## Table of minimum direct gap and ionisation energy for films with (100) faces

The following table gives calculated values for 6 films with (100) faces: the minimum direct gap and ionisation energy, obtained with PBEsol in GPAW 26.7.0.

```
crystal	crystal structure	film	minimum direct gap (eV)	ionisation energy (eV)
Y2Sc3N5(100)	–	10 Å, Y at the surface	0.381	3.1
ZnCdO2(100)	Pmn2_1	10.2 Å	0.685	5.8
Rb2S3(100)	Cmc2_1	14.7 Å	1.325	4.5
Si2Ge(100)	C2/m	5.8 Å, H-capped	1.397	4.8
Sr2Zn2SbAsF2(100)	–	8 Å, Sb at the surface	0.539	3.3
HfSnS4(100)	P2_1	6.2 Å	1.495	6.6
```

As a tendency, a higher ionisation energy goes with a larger minimum direct gap. A few crystals may depart from it. The trend does not hold for ZnCdO2(100) and Rb2S3(100). Although ZnCdO2(100) has the higher ionisation energy, 5.8 eV compared with 4.5 eV, its minimum direct gap of 0.685 eV is smaller than that of Rb2S3(100), 1.325 eV. With 1.495 eV, the minimum direct gap of HfSnS4(100) is the largest in the table. The minimum direct gap of Y2Sc3N5(100), 0.381 eV, is the smallest.